For 6 crystals of space group I4/mcm, the volume per atom and density given below were obtained from PBE calculations performed in VASP 6.6.1. Unlike the other quantities, the mean atomic mass is obtained from the formula rather than from the calculations.

```
crystal,mean atomic mass (u),volume per atom (Å³),density (g/cm³)
SiP2,30.0,15.1,3.3
AlC2,17.0,9.9,2.9
Rb2Mg,65.1,59.8,1.8
CsIr2,172.5,24.5,11.7
Na2N,20.0,16.3,2.0
Pr2B,97.5,24.6,6.6
```

Among the entries, the largest volume per atom belongs to Rb2Mg, at 59.8 Å³, and the smallest to AlC2, at 9.9 Å³. Across the table, mean atomic mass and volume per atom tend to increase together: crystals with a higher mean atomic mass mostly have a larger volume per atom. Comparing CsIr2 with Rb2Mg gives a counterexample. The mean atomic mass of CsIr2 (172.5 u) exceeds that of Rb2Mg (65.1 u), while the volume per atom of CsIr2 (24.5 Å³) is smaller than that of Rb2Mg (59.8 Å³).